The table lists the densities of states near the Fermi level of 7 crystals of two elements, calculated with r2SCAN in GPAW. Before these runs, PBE relaxes each crystal structure. Unlike the other columns, the mean atomic mass follows from the formula rather than from the calculations.

```
crystal             mean atomic mass (u)  DOS within 0.2 eV of the Fermi level (states/eV per atom)
AgPt3 (Cu3Au type)                 173.3                                                        0.9
Ta2Si (I4/mcm)                     130.0                                                        0.5
NaHg (Cmcm)                        111.8                                                        0.4
InP (WC type)                       72.9                                                        0.5
NbSi2 (P6_222)                      49.7                                                        0.4
MoB2 (R-3m)                         39.2                                                        0.3
ScP (rock salt)                     38.0                                                        0.1
```

- A higher mean atomic mass usually goes with a higher density of states near the Fermi level in this set.
- Compare NaHg and InP. The mean atomic mass of NaHg is higher, 111.8 u against 72.9 u, yet its density of states near the Fermi level of 0.4 states/eV per atom is lower than the 0.5 states/eV per atom of InP.
- At 0.9 states/eV per atom, the density of states near the Fermi level of AgPt3 is the highest in the set. ScP has the lowest, 0.1 states/eV per atom.